**Computed values of maximum gap near the Fermi level, defect formation energy and outward shift of the neighbours for silicon vacancies in crystals that contain germanium**

Listed below are 6 silicon vacancies in crystals that contain germanium with their maximum gap near the Fermi level, defect formation energy and outward shift of the neighbours, as computed with PBEsol in GPAW.

```
crystal     crystal structure                                                                                            defect  max. gap near the Fermi level (eV)  defect formation energy (eV)  mean outward shift of neighbours (Å)
Si3Ge3N8                   Pm                                                        Si vacancy (site 1 of 3), cell of 27 atoms                                2.43                         11.73                                  0.03
Si3Ge                    Amm2  Si vacancy (next to 1 Ge and 3 Si), +0.75% biaxial strain in the (11-20) plane, cell of 31 atoms                                0.35                          2.52                                  0.39
Si2GeN4                    Cc                                                        Si vacancy (site 1 of 2), cell of 27 atoms                                2.48                         10.66                                  0.08
Si3GeSn2N8                 Pm                                                        Si vacancy (site 3 of 3), cell of 27 atoms                                0.82                          9.67                                  0.43
Si7Ge                    P3m1                                                        Si vacancy (site 3 of 7), cell of 31 atoms                                0.43                          2.53                                  0.37
Ge2SiN4                P2_1/m                                                                      Si vacancy, cell of 27 atoms                                1.94                         11.73                                  0.05
```

- Of the crystals listed, the Si vacancy in Si3GeSn2N8 has the largest outward shift of the neighbours (0.43 Å) and the Si vacancy in Si3Ge3N8 the smallest (0.03 Å).
- Where the defect formation energy is higher, the outward shift of the neighbours is mostly smaller.
- Contrary to this tendency, the outward shift of the neighbours of the Si vacancy in Si3GeSn2N8 (0.43 Å) is larger than that of the Si vacancy in Si3Ge (0.39 Å), even though the defect formation energy of the Si vacancy in Si3GeSn2N8 (9.67 eV) is higher than that of the Si vacancy in Si3Ge (2.52 eV).

The pure elements serve as the reference for exchanged atoms in the defect energies, all defects being neutral.